We calculated the outward shift of the neighbours, maximum shift of a host atom and defect formation energy of 16 point defects in crystals that contain indium with SevenNet-l3i5 in SevenNet. The results are collected in the table.

| crystal | crystal structure | defect | mean outward shift of neighbours (Å) | max. shift of a host atom (Å) | defect formation energy (eV) |
|---|---|---|---|---|---|
| In2SbAs | P3m1 | Sb-on-As antisite, cell of 36 atoms | 0.118 | 0.120 | 0.19 |
| Al3In3Sb4P2 | P3m1 | In vacancy (next to 4 Sb), cell of 35 atoms | -0.398 | 0.429 | 0.60 |
| Ac3In | P6_3/mmc | In vacancy, cell of 23 atoms | 0.059 | 0.128 | 0.68 |
| Ga2In3Sb2As3 | R3m | In-on-Sb antisite (next to 3 Ga and 1 In), cell of 30 atoms | 0.015 | 0.022 | 0.78 |
| Al2GaIn3Sb6 | P-4m2 | Al vacancy, cell of 23 atoms | -0.269 | 0.286 | 1.29 |
| In5SbAs4 | R3m | In-on-As antisite (site 1 of 4), cell of 30 atoms | 0.119 | 0.136 | 1.36 |
| Al3In2Sb4As | R3m | Sb-on-Al antisite (site 1 of 3), cell of 30 atoms | 0.208 | 0.336 | 1.38 |
| YSc4InN6 | Cmmm | N vacancy (site 1 of 4), cell of 23 atoms | 0.014 | 0.116 | 1.80 |
| Al2GaInP4 | R3m | P-on-Ga antisite, cell of 32 atoms | 0.013 | 0.103 | 1.98 |
| AlIn2N3 | Cmc2_1 | In-on-Al antisite, cell of 36 atoms | 0.216 | 0.222 | 3.34 |
| Sc2GaInO6 | Cm | O vacancy (next to 2 Ga), cell of 29 atoms | -0.423 | 0.475 | 4.89 |
| ScInO3 | R-3 | In-on-Sc antisite, cell of 40 atoms | 0.054 | 0.071 | 4.91 |
| InAgO2 | R-3m | In vacancy, cell of 27 atoms | 0.261 | 0.261 | 6.25 |
| Sc6AlInN8 | Pmmm | Sc vacancy (site 3 of 3), cell of 31 atoms | 0.151 | 0.173 | 6.55 |
| Al5InN6 | Cm | Al vacancy (site 5 of 5), cell of 35 atoms | 0.314 | 0.387 | 9.23 |
| AlInO3 | R3c | Al vacancy, cell of 39 atoms | 0.155 | 0.207 | 11.13 |

Of the crystals listed, the O vacancy in Sc2GaInO6 has the largest maximum shift of a host atom (0.475 Å) and the In-on-Sb antisite in Ga2In3Sb2As3 the smallest (0.022 Å). The maximum shift of a host atom does not follow the defect formation energy in any clear way here. Although the defect formation energy of the In-on-As antisite in In5SbAs4 (1.36 eV) is close to that of the Sb-on-Al antisite in Al3In2Sb4As (1.38 eV), their maximum shift of a host atom differs clearly: 0.136 Å against 0.336 Å.

The defects are neutral, and their energies refer to atoms exchanged with the pure elements.